Films with (110) faces: calculated surface energy and density of states near the Fermi level

The following table reports the surface energy and density of states near the Fermi level of 10 films with (110) faces. All values were computed at the PBEsol level with VASP.

```
crystal          crystal structure    film  surface energy (J/m²)  DOS within 0.2 eV of the Fermi level (states/eV per atom)
K(110)                         bcc   7.4 Å                    0.1                                                        0.8
LiRh2As(110)               Heusler   6.2 Å                    1.2                                                        0.4
NiRu2Si2Ge(110)             P4/mmm   6.3 Å                    1.4                                                        0.5
Ti(110)                        fcc   4.3 Å                    2.1                                                        1.5
ScRu(110)                CsCl type   6.7 Å                    2.1                                                        1.2
Al4CoPtRu2(110)             P4/mmm   6.3 Å                    2.2                                                        0.8
RuOsB4(110)                   Pmm2   7.3 Å                    2.4                                                        0.3
MnBe2Co(110)               Heusler   3.7 Å                    2.7                                                        0.6
W2MoSi6(110)                  Fmmm   7.8 Å                    2.8                                                        0.4
W(110)                         bcc  15.6 Å                    3.6                                                        0.6
```

The highest density of states near the Fermi level in the table is that of Ti(110), at 1.5 states/eV per atom, whereas RuOsB4(110), at 0.3 states/eV per atom, has the lowest. We find no systematic dependence of the surface energy on the density of states near the Fermi level among these crystals.